**Minimum direct gap, effective hole mass and effective electron mass for a set of crystals that contain sulfur**

The following table gives minimum direct gap, effective hole mass and effective electron mass for each of 15 crystals that contain sulfur, as calculated at the rev-vdW-DF2 level in CP2K 2026.2. These calculations start from structures that had previously been relaxed with PBE+D3(BJ).

<table>
<tr><th>crystal</th><th>minimum direct gap (eV)</th><th>hole mass (mₑ)</th><th>electron mass (mₑ)</th></tr>
<tr><td>Ga3InS4 (P3m1)</td><td>1.0</td><td>0.3</td><td>0.16</td></tr>
<tr><td>W3MoSe6S2 (P3m1)</td><td>1.2</td><td>1.0</td><td>0.53</td></tr>
<tr><td>PtSnS4 (P2/m)</td><td>1.0</td><td>0.4</td><td>0.52</td></tr>
<tr><td>ZrHfSnS6 (P3m1)</td><td>1.5</td><td>0.7</td><td>0.52</td></tr>
<tr><td>Sn3Se5S (P3m1)</td><td>0.8</td><td>0.6</td><td>0.27</td></tr>
<tr><td>WMoSe2S2 (P-6m2)</td><td>0.7</td><td>0.8</td><td>0.49</td></tr>
<tr><td>WS2 (P6_3/mmc)</td><td>1.9</td><td>0.6</td><td>0.49</td></tr>
<tr><td>WSeS (P6_3mc)</td><td>1.7</td><td>0.7</td><td>0.46</td></tr>
<tr><td>Pd3P2S8 (P-3m1)</td><td>1.5</td><td>1.2</td><td>1.04</td></tr>
<tr><td>NbReMo2S8 (Pm)</td><td>0.9</td><td>0.8</td><td>0.71</td></tr>
<tr><td>In3Se2S (Cm)</td><td>0.3</td><td>0.1</td><td>0.07</td></tr>
<tr><td>GaInS2 (R3m)</td><td>0.7</td><td>0.3</td><td>0.14</td></tr>
<tr><td>ZrHfSn2S8 (Pm)</td><td>1.1</td><td>0.6</td><td>0.72</td></tr>
<tr><td>ZrSeS (P3m1)</td><td>1.2</td><td>0.3</td><td>0.49</td></tr>
<tr><td>W2MoSe2S4 (Cm)</td><td>1.4</td><td>0.7</td><td>0.57</td></tr>
</table>

The largest effective electron mass in the table belongs to Pd3P2S8, at 1.04 mₑ, and the smallest to In3Se2S, at 0.07 mₑ. The effective electron mass and the effective hole mass tend to rise together: a larger effective electron mass usually comes with a larger effective hole mass. An exception is found in ZrHfSn2S8 and WMoSe2S2. The effective electron mass is 0.72 mₑ for ZrHfSn2S8 and 0.49 mₑ for WMoSe2S2, so ZrHfSn2S8 has the larger effective electron mass, while its effective hole mass, 0.6 mₑ, is smaller than that of WMoSe2S2, 0.8 mₑ. The mean effective electron mass is 0.57 mₑ for the crystals outside the group of 3 that contain indium, and 0.12 mₑ within that group. W3MoSe6S2 and PtSnS4 have nearly the same effective electron mass (0.53 mₑ and 0.52 mₑ), but their effective hole mass differs clearly: 1.0 mₑ against 0.4 mₑ.